Films with (001) faces, minimum direct gap and surface energy

Below are the minimum direct gap and surface energy for 10 films with (001) faces. I computed every value with r2SCAN in VASP.

| crystal | crystal structure | film | minimum direct gap (eV) | surface energy (J/m²) |
|---|---|---|---|---|
| PbF2(001) | P4_12_12 | 10.0 Å | 4.511 | 0.37 |
| NaH(001) | rock salt | 21.5 Å | 4.327 | 0.26 |
| SrHfO3(001) | Pnma | 11.5 Å | 4.242 | 1.47 |
| LiNbO3(001) | C2/c | 14.7 Å | 3.174 | 2.32 |
| AgCl(001) | rock salt | 21.8 Å | 2.683 | 0.23 |
| Cu2S(001) | P4_32_12 | 5.2 Å | 1.919 | 0.53 |
| Pb3TeSe2(001) | Immm | 13.2 Å | 1.251 | 0.34 |
| Li9Bi2Sb(001) | Immm | 21.0 Å | 1.079 | 0.57 |
| HfTe2(001) | Fd-3m | 5.6 Å | 1.061 | 0.38 |
| CdO(001) | P4_2/mnm | 7.2 Å | 0.868 | 1.07 |

I find no clear relation between the surface energy and the minimum direct gap in this table. PbF2(001) has the largest minimum direct gap in the table (4.511 eV), and CdO(001) has the smallest minimum direct gap (0.868 eV).